## Calculated formation energy and maximum zone-centre phonon frequency without LO shift of crystals of four elements

Each row is one of 6 crystals of four elements, and the columns give its formation energy and maximum zone-centre phonon frequency without LO shift as calculated with PBEsol using GPAW.

\begin{tabular}{lrrr}
\hline
crystal & structure & formation energy (eV/atom) & max. phonon at Γ, no LO shift (cm⁻¹) \\
\hline
Ca2ZrTiO6 & P4/mmm & -3.1609 & 819.5 \\
LaLuCO & R3m & -1.5700 & 532.0 \\
AlInCu2O4 & C2/m & -1.5654 & 722.1 \\
InCd2AuSe4 & I-42m & -0.4086 & 204.3 \\
AgSn2AsBr2 & P-6m2 & -0.3127 & 161.8 \\
GaAuTeSe & I2\_12\_12\_1 & -0.2351 & 220.3 \\
\hline
\end{tabular}

In most cases a crystal with a higher maximum zone-centre phonon frequency without LO shift than another has a lower formation energy. An exception is AlInCu2O4: its maximum zone-centre phonon frequency without LO shift is higher than that of LaLuCO (722.1 cm⁻¹ against 532.0 cm⁻¹), yet its formation energy is higher (-1.5654 eV/atom against -1.5700 eV/atom). The 3 crystals that contain oxygen have a mean formation energy of -2.0988 eV/atom, the others one of -0.3188 eV/atom.